For 8 crystals that contain silicon, the Young's modulus and Debye temperature were calculated with SevenNet-l3i5, using SevenNet. The values are collected below.

| crystal | structure | Young's modulus (GPa) | elastic Debye temperature (K) |
|---|---|---|---|
| ZnCdSi2As4 | I-4 | 58.95 | 252.31 |
| Zr4CoPt3Si4 | Pm | 163.82 | 333.27 |
| Na4SiGeS6 | Cm | 26.30 | 246.36 |
| MnSi2 | I4/mcm | 175.95 | 529.43 |
| TiNbSi3Ge | C2 | 189.81 | 493.49 |
| VNi2Pd3Si2Ge | Pm | 120.66 | 321.44 |
| NbW3Si6Ge2 | C2/m | 238.64 | 431.08 |
| Hf6CoNi3Si6 | Cm | 173.98 | 343.29 |

Of the crystals in the table, NbW3Si6Ge2 has the highest Young's modulus, 238.64 GPa, and Na4SiGeS6 the lowest, 26.30 GPa. In most cases a crystal whose Young's modulus is higher than another's also has a Debye temperature that is higher. This does not hold for NbW3Si6Ge2 against MnSi2. With 238.64 GPa its Young's modulus is higher than the 175.95 GPa of MnSi2, but its Debye temperature is lower: 431.08 K compared with 529.43 K. With a Young's modulus of 175.95 GPa for MnSi2 and 173.98 GPa for Hf6CoNi3Si6, the two are close in Young's modulus. Their Debye temperatures, 529.43 K and 343.29 K, are not.